## Results for crystals that contain tin: Poisson's ratio, Young's modulus and density

This memo covers 8 crystals that contain tin. For each one the table gives Poisson's ratio, Young's modulus and density, as calculated with LDA in the unnamed code. As usual with this kind of calculation, it is not clear that every crystal here can be made. Some exist only on paper.

| crystal | Poisson's ratio | Young's modulus (GPa) | density (g/cm³) |
|---|---|---|---|
| MoSn2 (P6_222) | 0.26 | 210.42 | 9.86 |
| W2MoSn6 (C222) | 0.27 | 206.05 | 11.58 |
| HfCd2SnO6 (C2/m) | 0.36 | 163.20 | 8.54 |
| Si7Ge7SnC (R3m) | 0.24 | 135.22 | 4.35 |
| ScPdSn (half-Heusler) | 0.36 | 97.91 | 7.31 |
| GeSnPb2Se4 (P4/mmm) | 0.25 | 89.13 | 7.45 |
| SnTe (R3m) | 0.23 | 80.87 | 6.75 |
| GeSn3Se2S6 (C2/m) | 0.24 | 70.67 | 4.84 |

Sorting by density mostly sorts by Young's modulus as well: crystals with a higher density generally show a higher Young's modulus. Compare GeSnPb2Se4 with Si7Ge7SnC: GeSnPb2Se4 has the higher density, 7.45 g/cm³ against 4.35 g/cm³, and still its Young's modulus is lower, 89.13 GPa against 135.22 GPa. Averaged over the 3 crystals that contain germanium, the density is 5.55 g/cm³. The others average 8.81 g/cm³. The density is highest for W2MoSn6, at 11.58 g/cm³, and lowest for Si7Ge7SnC, at 4.35 g/cm³.